# Elastic constant C44 and elastic constant C11 of crystals that contain iridium

SevenNet-0 calculations in SevenNet give the elastic constant C44 and elastic constant C11 of the 15 crystals that contain iridium listed here.

```
crystal       structure  C44 (GPa)  C11 (GPa)
MnIr             P4/mmm      98.24        388
HfVIr6            Fm-3m      93.09        363
HfTiIr6           Fm-3m      68.33        351
NbAlCoIr           P4mm      62.03        315
Ti4CrFe2Ir          R3m      45.63        268
IrO2             rutile      59.00        267
ThIr2       cubic Laves      43.77        223
Mn2FeIr         Heusler      69.84        223
CaMnIrP2          I-4m2      44.96        211
FePt2Ir         Heusler     101.57        210
Li2IrOsO6           R-3      66.15        201
ZrVIrSi2          I-4m2      31.84        194
Cu7Ir             P-6m2      11.32        186
NiIrSiGe           P4mm      24.28        168
Al4CuIr            I422       8.43        133
```

- The elastic constant C44 is highest for FePt2Ir and lowest for Al4CuIr, at 101.57 GPa and 8.43 GPa.
- Crystals with a higher elastic constant C11 mostly have a higher elastic constant C44 as well.
- Exceptions exist. For NbAlCoIr, the elastic constant C11 is 315 GPa and the elastic constant C44 62.03 GPa, for FePt2Ir they are 210 GPa and 101.57 GPa, so the elastic constant C11 of NbAlCoIr is higher while its elastic constant C44 is lower.
- For CaMnIrP2, elastic constant C11 211 GPa and elastic constant C44 44.96 GPa, for FePt2Ir, 210 GPa and 101.57 GPa: close in elastic constant C11, clearly apart in elastic constant C44.